A survey of mean nearest-neighbour distance and surface energy in films with (001) faces that contain tellurium

The 7 films with (001) faces that contain tellurium in the table below are compared by their mean nearest-neighbour distance and surface energy. Every entry is a calculated value, obtained with PET-OMat-S as implemented in UPET 0.3.1.

```
crystal      crystal structure    film  mean nearest-neighbour distance (Å)  surface energy (J/m²)
FeTe2(001)                Pnnm  11.5 Å                                 2.50                  0.772
Cr3Te4(001)               C2/m  12.3 Å                                 2.67                  0.774
PdSbTe(001)              P2_13  10.0 Å                                 2.68                  0.374
MgTe(001)            rock salt  14.9 Å                                 2.92                  0.245
SnTe(001)            rock salt  15.7 Å                                 3.08                  0.150
PbTe(001)            rock salt  19.7 Å                                 3.11                  0.114
Te(001)                  Pm-3m   6.4 Å                                 3.20                  0.158
```

As a rule, though not without exceptions, the mean nearest-neighbour distance falls as the surface energy rises. The trend fails for Cr3Te4(001) against FeTe2(001): Cr3Te4(001) leads in surface energy (0.774 J/m² against 0.772 J/m²), but its mean nearest-neighbour distance is larger (2.67 Å against 2.50 Å).